For 7 crystals that contain antimony, the formation energy and effective electron mass listed here come from calculations with PBE, carried out in VASP.

| crystal | formation energy (eV/atom) | electron mass (mₑ) |
|---|---|---|
| Ca2Cd2SbAsI2 (Fmm2) | -0.727 | 0.23 |
| K3SbS4 (Cmc2_1) | -0.892 | 0.57 |
| Si3Sb4O12 (I-43d) | -2.032 | 1.42 |
| Ga6SbAs2P3 (C2) | -0.318 | 0.04 |
| Cs2AgSbCl6 (Fm-3m) | -1.326 | 0.35 |
| Al3SbAs2 (C222_1) | -0.360 | 0.11 |
| K3SbTe4 (R3c) | -0.664 | 0.46 |

There is a general trend linking the two properties. Crystals whose effective electron mass is larger mostly have a formation energy that is lower. The trend does not always hold. K3SbS4 has a larger effective electron mass than Cs2AgSbCl6 (0.57 mₑ against 0.35 mₑ), yet its formation energy is higher: -0.892 eV/atom compared with -1.326 eV/atom. Of all the crystals listed, Ga6SbAs2P3 has the highest formation energy, namely -0.318 eV/atom, and Si3Sb4O12 the lowest, namely -2.032 eV/atom. A mean formation energy of -0.468 eV/atom for the 3 crystals that contain arsenic stands against -1.228 eV/atom for all the others.